All values of change in volume per atom, distance to the site's neighbours and substitution energy in the table refer to 9 tin-doped crystals and were computed with UPET 0.3.1 at the PET-OMAD-S level.

```
crystal       crystal structure                                                              defect  change in volume (%)  mean distance to neighbours (Å)  substitution energy (eV)
AlGaIn2SbAs3               Pmm2                                          Sn-doped, cell of 32 atoms                   0.2                             2.67                       0.4
Al3Cu                      C2/m                                          Sn-doped, cell of 36 atoms                   2.9                             2.90                       0.6
TiAlCu2                 Heusler                                          Sn-doped, cell of 32 atoms                   1.5                             2.68                       0.7
In2SbAs                   P-4m2                                          Sn-doped, cell of 32 atoms                   0.3                             2.74                       0.3
AlIr                  CsCl type                                          Sn-doped, cell of 32 atoms                   1.9                             2.65                       2.6
MgZn2S3                    P3m1  Sn-doped, +1% biaxial strain in the (0001) plane, cell of 24 atoms                   3.2                             2.71                       2.0
Pt                          fcc                                          Sn-doped, cell of 27 atoms                   1.0                             2.78                      -1.4
Li6Tl5Cd                   P3m1                                          Sn-doped, cell of 36 atoms                   0.0                             3.13                      -0.3
SiGe                       R-3m                                          Sn-doped, cell of 32 atoms                   1.5                             2.55                       0.4
```

The substitution energy and the change in volume per atom tend to increase together, so that crystals whose substitution energy is higher mostly show a larger change in volume per atom. Not all pairs follow the trend. For Sn-doped AlGaIn2SbAs3, the substitution energy is higher than for Sn-doped Pt (0.4 eV against -1.4 eV), while the change in volume per atom of Sn-doped AlGaIn2SbAs3 (0.2 %) is smaller than that of Sn-doped Pt (1.0 %). Among the crystals in the table, Sn-doped AlIr has the highest substitution energy (2.6 eV), whereas Sn-doped Pt has the lowest (-1.4 eV).